# The lattice parameter c, effective hole mass and effective electron mass of crystals of space group Cmc2_1 that contain sulfur

We computed the lattice parameter c, effective hole mass and effective electron mass of 6 crystals of space group Cmc2_1 that contain sulfur at the PBEsol level in the unnamed plane-wave code, and the table gathers the values.

```
crystal    c (Å)  hole mass (mₑ)  electron mass (mₑ)
K2SeS2     7.301           1.315                0.59
Ag5PS4     8.908           0.717                0.25
Mg2CdSeS2  6.646           0.666                0.21
MgZn2Se2S  6.537           0.394                0.15
MgCd2Se2S  6.842           0.381                0.14
MgPb2Se2S  6.080           0.202                0.18
```

Ag5PS4 has the largest lattice parameter c in the table, at 8.908 Å, and MgPb2Se2S has the smallest lattice parameter c, at 6.080 Å. Broadly, where the lattice parameter c is larger, the effective hole mass is larger too. Ag5PS4 and K2SeS2 run against this pattern. Ag5PS4 has the larger lattice parameter c (8.908 Å vs. 7.301 Å), and still its effective hole mass, 0.717 mₑ, is smaller than the 1.315 mₑ found for K2SeS2.